### Computed degrees of spin polarisation near the Fermi level of crystals that contain chromium

Listed below are 9 crystals that contain chromium together with their degrees of spin polarisation near the Fermi level. The values come from PBEsol calculations performed in VASP. The mean atomic mass requires no calculation beyond the chemical formula of each crystal.

\begin{tabular}{lrrr}
\hline
crystal & structure & degree of spin polarisation (\%) & mean atomic mass (u) \\
\hline
CrP2O6 & P-31m & 100.00 & 23.3 \\
CrInF5 & Immm & 99.93 & 37.4 \\
ZrCr2CN2 & I4mm & 22.21 & 39.2 \\
ZrCr2N3 & P-3m1 & 16.59 & 39.5 \\
ZrHfCr2N4 & Pmm2 & 31.17 & 53.7 \\
Cr2WMoN4 & Pmm2 & 11.91 & 55.0 \\
Hf2Cr3N5 & I4/mmm & 36.58 & 58.3 \\
CrNiSb & P-62m & 11.05 & 77.5 \\
CrFeIr4Ge2 & R-3m & 0.79 & 127.7 \\
\hline
\end{tabular}

- The degrees of spin polarisation near the Fermi level and mean atomic masses broadly run against each other: where the degree of spin polarisation near the Fermi level is higher, the mean atomic mass is mostly lower.
- The trend does not hold for Hf2Cr3N5 and ZrCr2N3. Although the degree of spin polarisation near the Fermi level of Hf2Cr3N5 is higher (36.58 % compared with 16.59 %), its mean atomic mass of 58.3 u is higher than the 39.5 u of ZrCr2N3.
- Among the crystals listed, CrP2O6 has the highest degree of spin polarisation near the Fermi level, at 100.00 %, while CrFeIr4Ge2 has the lowest, at 0.79 %.

Not every crystal considered here is necessarily one that can be made, and calculations of this kind do not settle the question. Some exist only on paper.